The table lists the densities of states near the Fermi level of 18 crystals of four elements, calculated with r2SCAN+rVV10 in VASP. The geometries were taken from an earlier relaxation with r2SCAN+D3(BJ). The column of mean atomic mass is derived from the chemical formula alone.

```
crystal,structure,mean atomic mass (u),DOS within 0.2 eV of the Fermi level (states/eV per atom)
GaBiSb2Te6,R3m,128.78,0.12
TaSn2SeS5,P3m1,73.07,0.24
VSnSe2S2,P3m1,65.29,0.33
NbRhTe2Se2,Pm,101.49,0.14
Hf2SnTe2Se4,P3m1,116.31,0.12
HfSnTe2S2,P2/m,102.75,0.15
TiPtTe2Se2,Pm,109.35,0.14
ZrPt2Te3Se3,Cm,122.34,0.17
ZrHf2Te2Se4,P3m1,113.25,0.18
SiGeP2Cl2,Pmm2,38.93,0.31
HfTiTe2Se2,Pm,106.58,0.28
ZrHfTeSe3,P3m1,105.70,0.14
SiGeSb2Cl2,Pmm2,69.19,0.35
TiPtTeSe3,Pm,101.24,0.12
TiSnSe3S,Pm,72.59,0.23
Hf2PtTe2Se4,P3m1,124.79,0.15
GaIn2SeS3,P3m1,67.79,0.42
NaGaTeSe,P6_3mc,74.82,0.95
```

On the whole, the density of states near the Fermi level is lower where the mean atomic mass is higher, although the tendency is not strict. One departure from this is found for ZrPt2Te3Se3 compared with TiPtTeSe3. The mean atomic mass is higher for ZrPt2Te3Se3 (122.34 u against 101.24 u), but the density of states near the Fermi level is higher (0.17 states/eV per atom against 0.12 states/eV per atom). Likewise, the tendency is not followed by ZrHf2Te2Se4 and NbRhTe2Se2. A higher mean atomic mass is found for ZrHf2Te2Se4 than for NbRhTe2Se2 (113.25 u and 101.49 u, respectively), while the density of states near the Fermi level of ZrHf2Te2Se4, at 0.18 states/eV per atom, is higher than that of NbRhTe2Se2, at 0.14 states/eV per atom.